Below are the work function and net spin moment per atom of 9 films that contain oxygen. All values come from PBEsol calculations run in SIESTA.

```
crystal         crystal structure                     film  work function (eV)  net moment per atom (μB)
MnO(110)                        –   9 Å, Mn at the surface                 3.2                     2.347
FeCoNiO3(001)                   –  13 Å, Co at the surface                 3.9                     1.480
YMnO3(100)                   Pnma                   11.2 Å                 3.9                     0.800
VO2(001)                     Pnma                   16.8 Å                 4.4                     0.333
Mg3CoO4(110)                    –  12 Å, Co at the surface                 4.6                     0.375
TaVO4(010)                   Cmmm                   13.3 Å                 4.6                     0.331
Hf2V2SeO7(010)                  –  13 Å, Se at the surface                 5.2                     0.183
TiCoO3(0001)                  R-3                    4.6 Å                 5.4                     0.600
CrPbO4(010)                  Cmmm                   10.1 Å                 5.8                     0.309
```

Where the net spin moment per atom is larger, the work function is usually smaller. Against this trend, TiCoO3(0001) has a larger net spin moment per atom than TaVO4(010) (0.600 μB and 0.331 μB), but its work function of 5.4 eV is larger than the 4.6 eV of TaVO4(010). On average, the net spin moment per atom comes to 0.282 μB for the 3 crystals that contain vanadium, against 0.985 μB for the rest. The largest net spin moment per atom in the table belongs to MnO(110), at 2.347 μB, and the smallest to Hf2V2SeO7(010), at 0.183 μB.